For 12 films with (010) faces, the work function and density of states near the Fermi level were computed with optB88-vdW using SIESTA 5.4.2, and the results are collected in the following table. Prior to these calculations, the structures had been relaxed using PBEsol.

```
crystal,crystal structure,film,work function (eV),DOS within 0.2 eV of the Fermi level (states/eV per atom)
Mn2Fe3(010),Fmmm,7.8 Å,4.73,1.4
W4Mo(010),Fmmm,6.7 Å,4.64,0.9
TiPdSi2(010),Pmc2_1,14.3 Å,4.68,0.6
NiPtSiGe(010),P2_1/m,5.3 Å,4.76,0.5
TaNbAsP(010),Imm2,10.2 Å,4.51,0.5
NbWO4(010),Cmmm,10.6 Å,4.75,0.5
Al2InCu2(010),–,"9 Å, In at the surface",3.97,0.4
NiCu5(010),Cmmm,15.9 Å,4.74,0.4
CoPtSiGe(010),Pmc2_1,12.1 Å,4.60,0.4
MgSb2(010),P2_1/m,6.0 Å,4.00,0.3
Al3Cu2Ir(010),Cmmm,18.8 Å,4.72,0.3
PtIrSi2(010),Pmc2_1,18.1 Å,4.79,0.2
```

Within this set, the density of states near the Fermi level cannot be inferred from the work function in any clear way. Mn2Fe3(010) and NiPtSiGe(010) have nearly the same work function (4.73 eV and 4.76 eV) but clearly different densities of states near the Fermi level (1.4 states/eV per atom and 0.5 states/eV per atom).